# Volume per atom, Debye temperature, bulk modulus and Poisson's ratio of crystals that contain selenium from calculation

For 10 crystals that contain selenium, the volume per atom, Debye temperature, bulk modulus and Poisson's ratio listed here were calculated with MACE-MPA-0, using MACE.

```
crystal        structure  volume per atom (Å³)  elastic Debye temperature (K)  bulk modulus (GPa)  Poisson's ratio
CaZnTeSe            P3m1                  33.2                         144.14               34.70           0.4008
Ca5MgSe6              Cm                  34.6                         148.77               31.40           0.4135
ZnCoCu4Pb2Se8       Amm2                  24.3                         160.64               47.88           0.3875
MnCdTeSe           I-4m2                  31.3                         168.66               38.68           0.3543
Ga4Te2SeS             Pm                  28.9                         187.21               33.63           0.3200
Hf3SnSe8              P2                  25.6                         189.39               44.35           0.3080
Cd4TeSe2S           Pmmm                  24.3                         215.38               51.87           0.3066
Ga4SiGeSe2           I-4                  24.1                         240.08               49.61           0.3221
ZnSe            wurtzite                  23.8                         262.53               58.78           0.3079
FePdAs2Se2          P2_1                  17.5                         358.87              104.31           0.2626
```

Crystals with a higher bulk modulus mostly have a smaller volume per atom. For CaZnTeSe, the bulk modulus of 34.70 GPa exceeds the 33.63 GPa of Ga4Te2SeS, yet its volume per atom is larger, 33.2 Å³ against 28.9 Å³, contrary to the trend. Between Ca5MgSe6 and FePdAs2Se2 lies the full spread in bulk modulus, from 31.40 GPa to 104.31 GPa. Not all of these crystals are necessarily makeable, and calculations of this kind do not settle the question. Some exist only on paper.